The density and minimum optical phonon frequency in the following table are calculated values. They were obtained with PET-OMAD-S in UPET for 16 crystals that contain magnesium.

```
crystal             density (g/cm³)  min. optical phonon at Γ (cm⁻¹)
Mg3PN (Pnma)                   2.71                             53.3
Mg2SeS (P-4m2)                 2.73                             87.6
Mg4TeSeS2 (R3m)                2.95                             30.8
Mg3NF3 (Pm-3m)                 3.18                            189.2
Li2MgCd (F-43m)                3.35                            162.0
Na2Mg3Te4 (P-43m)              3.48                             51.0
YMg2SbC (P4/mmm)               4.67                             64.6
Mg2SnPbS4 (Cmmm)               4.85                             11.5
MgZn4Te5 (R3m)                 5.29                             26.6
MgAu2SnS4 (I-4)                6.01                            −36.8
MgPb2SeS2 (I4/mmm)             6.69                             33.2
MgRu (P4/mmm)                  6.94                            209.5
MgPd (P4/mmm)                  6.99                            236.6
MgAu2SnSe4 (C2/m)              7.66                             45.3
MgHgO2 (R-3m)                  8.04                            121.2
MgAgAuSn (F-43m)               9.82                             63.3
```

The minimum optical phonon frequency and the density vary here without any evident relation to each other. If you split the table into the 3 crystals that contain gold and the rest, the mean density is 7.83 g/cm³ for the first group and 4.76 g/cm³ for the second. In the phonon table, a negative frequency stands for an imaginary one. An imaginary frequency means that the structure is not stable in this form.